Calculated distance to the site's neighbours, density of states near the Fermi level and change in volume per atom of point defects in crystals that contain bismuth

Below, 9 point defects in crystals that contain bismuth are listed together with their distance to the site's neighbours, density of states near the Fermi level and change in volume per atom. All values were computed in the unnamed code with r2SCAN.

| crystal | crystal structure | defect | mean distance to neighbours (Å) | DOS within 0.4 eV of the Fermi level (states/eV per atom) | change in volume (%) |
|---|---|---|---|---|---|
| BaBiO3 | C2/m | 4.17% N | 2.15 | 0.1 | -0.6 |
| Gd2BiO2 | I4/mmm | 25% F | 2.38 | 0.2 | -2.6 |
| Ga2BiSb | R3m | 25% Te | 2.78 | 0.2 | 1.3 |
| Bi | R-3m | Ni-doped, cell of 32 atoms | 2.90 | 0.3 | -3.9 |
| PtBi2 | Pa-3 | 25% Ag | 2.90 | 0.4 | 2.8 |
| NaBi | P4/mmm | Zr-doped, cell of 32 atoms | 3.35 | 0.3 | 0.9 |
| Ca3TiBi2C | P-6m2 | S-doped, cell of 28 atoms | 3.35 | 0.5 | -1.2 |
| La4BiSb | I4mm | Sn-doped, cell of 30 atoms | 3.41 | 1.1 | 0.4 |
| InTlBi2 | Pmma | 25% Mg | 3.45 | 0.5 | -1.8 |

- A higher density of states near the Fermi level is, for most entries, accompanied by a larger distance to the site's neighbours.
- The trend does not hold for PtBi2 with 25% Ag and Zr-doped NaBi. Although the density of states near the Fermi level of PtBi2 with 25% Ag, 0.4 states/eV per atom, is higher than that of Zr-doped NaBi, 0.3 states/eV per atom, the distance to the site's neighbours of PtBi2 with 25% Ag (2.90 Å) is smaller than that of Zr-doped NaBi (3.35 Å).
- Among these crystals, Sn-doped La4BiSb has the highest density of states near the Fermi level (1.1 states/eV per atom) and BaBiO3 with 4.17% N the lowest density of states near the Fermi level (0.1 states/eV per atom).